# Densities of states near the Fermi level of crystals of space group R-3m

For this table we took 9 crystals of space group R-3m and ran revPBE calculations in SIESTA 5.4.2 to get their densities of states near the Fermi level. The structures we used had already been relaxed with LDA, a different method from the one used here. Unlike the other columns, the mean atomic mass needed no calculation, since the formula fixed it.

| crystal | mean atomic mass (u) | DOS within 0.2 eV of the Fermi level (states/eV per atom) |
|---|---|---|
| Zr2Mo3N5 | 54.03 | 0.488 |
| Fe2Pd3 | 86.19 | 0.980 |
| Zr2Ru3N5 | 55.57 | 0.377 |
| NiPt2IrSi2 | 116.21 | 0.604 |
| Zr2Nb3N5 | 53.12 | 0.401 |
| Zr2Ti3N5 | 39.61 | 0.380 |
| Al5Ni2 | 36.04 | 0.374 |
| MgSc4Al2Cd | 46.31 | 0.690 |
| Fe2Pt3 | 139.39 | 1.002 |

Looking down the density of states near the Fermi level column, Fe2Pt3 came out on top with 1.002 states/eV per atom, while Al5Ni2 was at the other end with 0.374 states/eV per atom. There was a rough trend: a higher mean atomic mass tended to come with a higher density of states near the Fermi level. Zr2Ru3N5 and MgSc4Al2Cd were among the cases that broke the trend. With 55.57 u, Zr2Ru3N5 had a mean atomic mass that was higher than the 46.31 u of MgSc4Al2Cd, and still its density of states near the Fermi level of 0.377 states/eV per atom was lower than the 0.690 states/eV per atom of MgSc4Al2Cd. Averaged over the 4 crystals that contain zirconium, the density of states near the Fermi level came to 0.411 states/eV per atom, and over the rest to 0.730 states/eV per atom.